This table gives the outward shift of the neighbours and density of states near the Fermi level of 17 point defects in crystals that contain nitrogen, as obtained from PBEsol calculations carried out in the unnamed code.

| crystal | crystal structure | defect | mean outward shift of neighbours (Å) | DOS within 0.4 eV of the Fermi level (states/eV per atom) |
|---|---|---|---|---|
| HfTi7N4 | Amm2 | N vacancy (site 1 of 3), cell of 23 atoms | 0.028 | 0.62 |
| TiN | I4/mmm | N vacancy, +0.75% biaxial strain in the (001) plane, cell of 53 atoms | 0.092 | 0.42 |
| ZrTi4N5 | C2/m | N vacancy (next to 6 Ti), cell of 29 atoms | 0.109 | 0.42 |
| HfTi4N5 | R-3m | Ti-on-Hf antisite, cell of 40 atoms | -0.043 | 0.40 |
| Ca4In2N | I4_1/amd | In vacancy, cell of 27 atoms | 0.039 | 0.39 |
| MoN | P6_3/mmc | Mo vacancy (site 1 of 2), −0.8% biaxial strain in the (0001) plane, cell of 31 atoms | 0.021 | 0.37 |
| Ti3CN2 | Immm | N-on-C antisite, cell of 30 atoms | 0.011 | 0.35 |
| HfTi2CN2 | I4/mmm | Hf-on-Ti antisite, cell of 30 atoms | 0.036 | 0.34 |
| HfTaCN | Cm | C vacancy (next to 1 Hf and 5 Ta), cell of 23 atoms | 0.047 | 0.34 |
| HfTaN2 | Amm2 | N vacancy (site 2 of 2), cell of 35 atoms | -0.001 | 0.33 |
| Ti2CN | R-3m | N-on-C antisite, cell of 28 atoms | 0.005 | 0.32 |
| ZrHf3Ti2N6 | C2/m | Ti vacancy, cell of 23 atoms | 0.099 | 0.30 |
| HfNbCN | R3m | Hf-on-Nb antisite, cell of 28 atoms | 0.004 | 0.29 |
| Zr2HfTi2N5 | C2/m | Ti vacancy, cell of 29 atoms | 0.120 | 0.27 |
| Zr4Hf4C3N5 | Cm | Zr vacancy (site 2 of 4), cell of 31 atoms | 0.098 | 0.21 |
| Ta2NbN3 | P3 | Nb vacancy (6-fold site), cell of 35 atoms | 0.051 | 0.20 |
| MgHf3N4 | Pm-3m | N vacancy (next to 6 Hf), cell of 31 atoms | 0.053 | 0.18 |

For these crystals, the outward shift of the neighbours and the density of states near the Fermi level appear to vary independently of each other.